**Point defects in crystals that contain oxygen: maximum gap near the Fermi level and maximum atomic spin moment**

The maximum gap near the Fermi level and maximum atomic spin moment of 8 point defects in crystals that contain oxygen are collected here. Each value is the result of a calculation with BLYP in SIESTA 5.4.2. The structures come from an earlier relaxation with PBEsol.

```
crystal,crystal structure,defect,max. gap near the Fermi level (eV),max. spin moment of an atom (μB)
MgCoGeO4,Imma,"O vacancy (next to 1 Co, 1 Ge and 2 Mg), cell of 27 atoms",0.233,2.5
BaMnO3,P6_3/mmc,"Mn vacancy, cell of 39 atoms",0.502,2.5
Zr3GeO8,I-42m,"V-doped, cell of 24 atoms",0.903,1.0
MgZn2O3,P3m1,"Ni-doped, cell of 36 atoms",0.908,1.6
SnSeO4,Pnma,"Fe-doped, cell of 24 atoms",1.058,3.5
NaRhO2,R-3m,"Pt-doped, +0.75% biaxial strain in the (0001) plane, cell of 28 atoms",1.086,0.5
AlGaO3,R3c,"Pb-doped, cell of 40 atoms",1.966,0.2
ZrO2,P4_2/nmc,"Ga-doped, cell of 24 atoms",3.981,0.1
```

As a rule here, the maximum atomic spin moment is smaller in crystals whose maximum gap near the Fermi level is larger. Not every crystal fits. Fe-doped SnSeO4 has the larger maximum gap near the Fermi level (1.058 eV, against 0.903 eV for V-doped Zr3GeO8) but the larger maximum atomic spin moment (3.5 μB, against 1.0 μB). Among these crystals, Ga-doped ZrO2 has the largest maximum gap near the Fermi level (3.981 eV) and the O vacancy in MgCoGeO4 the smallest maximum gap near the Fermi level (0.233 eV).